Elastic constant C12, density and lattice parameter a of crystals of space group Fd-3m

SevenNet calculations with SevenNet-l3i5 gave the elastic constant C12, density and lattice parameter a of the 8 crystals of space group Fd-3m set out in the table. The mean atomic mass is not a calculated result. It follows directly from the formula.

```
crystal   mean atomic mass (u)  C12 (GPa)  density (g/cm³)   a (Å)
SnS2                        61         28            4.147  10.541
Sr2NF                       52         35            4.471  10.737
Sc2Zr2O7                    35         83            4.662  10.307
SnSe2                       92         21            5.380  11.096
Sc2Sn2O7                    40         87            5.462  10.224
Mn2Sb2O7                    42        152            5.989  10.106
Cd2Ru2O7                    49        137            6.636  10.257
Lu2Zr2O7                    59         94            7.476  10.462
```

There is a general tendency in the table for a higher elastic constant C12 to go with a smaller lattice parameter a, although it does not hold for every pair. It does not hold for Sr2NF against SnS2: elastic constant C12 35 GPa against 28 GPa, but lattice parameter a 10.737 Å against 10.541 Å, so the lattice parameter a of Sr2NF is larger. Averaged over the 5 crystals that contain oxygen, the elastic constant C12 is 111 GPa. For the remainder the average is 28 GPa. Of the crystals listed, Mn2Sb2O7 has the highest elastic constant C12, at 152 GPa, whilst SnSe2 has the lowest, at 21 GPa.